The table below lists the band gaps of 7 crystals that contain antimony, calculated with LDA (VWN) in FLEUR. All calculations were performed on structures that had been relaxed beforehand with r2SCAN. The mean atomic mass requires no calculation of the crystal, as it is fixed by the chemical formula.

```
crystal               band gap (eV)  mean atomic mass (u)
SbO2F (P4/mmm)                  0.0                  43.2
Pd7Sb (Fm-3m)                   0.0                 108.3
LuYNi2Sb2 (P-4m2)               0.2                 104.1
VFeSb (half-Heusler)            0.3                  76.2
Li12Bi3Sb (Pm-3m)               0.4                  52.0
Li12BiSb3 (Pm-3m)               0.5                  41.1
AlSbO3 (R3m)                    3.1                  39.3
```

There is a general tendency for the mean atomic mass to be lower in crystals with a larger band gap. Not every pair follows the trend, however. VFeSb has a larger band gap than SbO2F, with 0.3 eV compared with 0.0 eV, but its mean atomic mass of 76.2 u is higher than the 43.2 u of SbO2F.